We calculated the density, formation energy and Young's modulus of 10 crystals that contain nitrogen with LDA as implemented in GPAW 26.7.0, and the values are collected in the table.

```
crystal      structure  density (g/cm³)  formation energy (eV/atom)  Young's modulus (GPa)
BN         zinc blende             3.60                       −1.57                 912.21
BN            wurtzite             3.58                       −1.55                 911.64
TiN          rock salt             5.64                       −2.15                 522.20
ZrHfN2          P4/mmm            10.93                       −2.17                 440.15
ScAlGaN3          P3m1             5.39                       −1.36                 410.14
TaN          rock salt            15.81                       −1.30                 374.81
GaN           wurtzite             6.04                       −0.72                 273.04
Mg2SiSnN4          I-4             4.40                       −1.01                 205.85
Li4Zn4PN3        P-43m             4.76                       −0.40                 172.03
Au3N         ReO3 type            13.25                        0.86                  74.27
```

Of the crystals in the table, BN (zinc blende) had the highest Young's modulus (912.21 GPa) and Au3N the lowest Young's modulus (74.27 GPa). On the whole, the formation energy and the Young's modulus moved in opposite directions: crystals whose formation energy was higher mostly had a lower Young's modulus. The trend was broken by BN (zinc blende) and ZrHfN2: although the formation energy was higher for BN (zinc blende) (−1.57 eV/atom) than for ZrHfN2 (−2.17 eV/atom), the Young's modulus of BN (zinc blende) was higher, at 912.21 GPa against 440.15 GPa.

These results do not indicate whether every crystal can be made. Some of the structures exist only as theoretical proposals.